For 11 crystals that contain rhodium, the table reports basal-plane Drude plasma energy and Fermi velocity. All entries come from PBEsol calculations run in Quantum ESPRESSO.

```
crystal  structure  basal-plane Drude plasma energy (eV)  mean Fermi velocity (×10⁵ m/s)
NiRh2        P-3m1                                   7.9                             3.5
Pt2RhIr       P3m1                                   7.3                             3.5
CuRh2       I4/mmm                                   6.3                             3.2
RhIr          R-3m                                  10.0                             6.1
Al2RhIr       P3m1                                   6.7                             4.5
Cu2RhIr       P3m1                                   6.1                             3.7
NbCo2Rh     P4/mmm                                   4.8                             3.2
Ta2CuRh     I4/mmm                                   6.1                             4.6
RhRu3        P-6m2                                   8.0                             5.5
RhRu       WC type                                   7.9                             4.7
RhRu        P4/nmm                                   9.4                             5.5
```

Across the table, Fermi velocity mostly increases along with basal-plane Drude plasma energy, so a higher basal-plane Drude plasma energy tends to mean a higher Fermi velocity. For NiRh2 (basal-plane Drude plasma energy 7.9 eV, Fermi velocity 3.5 ×10⁵ m/s) and Ta2CuRh (basal-plane Drude plasma energy 6.1 eV, Fermi velocity 4.6 ×10⁵ m/s), the tendency fails: the higher basal-plane Drude plasma energy belongs to NiRh2, yet its Fermi velocity is lower.